# Calculated maximum zone-centre phonon frequency without LO shift and density for crystals of space group P4/mmm that contain carbon

UPET 0.3.1 calculations at the PET-OMAD-S level gave the maximum zone-centre phonon frequency without LO shift and density of the 10 crystals of space group P4/mmm that contain carbon listed here.

```
crystal   max. phonon at Γ, no LO shift (cm⁻¹)  density (g/cm³)
TaWC2                                    614.2            15.22
ZrMoCN                                   569.3             8.03
TiVCN                                    644.2             5.69
Y6InPbC2                                 494.3             6.35
ZrAlCN                                   586.7             5.41
TiTaC2                                   654.5            10.06
V2SiC                                    563.4             5.15
YMg2SbC                                  518.6             4.67
ZrSiCN                                   629.9             5.48
Sr2AgCBr                                 655.9             5.12
```

The density is highest for TaWC2 (15.22 g/cm³) and lowest for YMg2SbC (4.67 g/cm³). Across these entries, maximum zone-centre phonon frequency without LO shift and density vary without a clear connection. TiTaC2 and Sr2AgCBr have nearly the same maximum zone-centre phonon frequency without LO shift (654.5 cm⁻¹ and 655.9 cm⁻¹) but clearly different density: 10.06 g/cm³ against 5.12 g/cm³.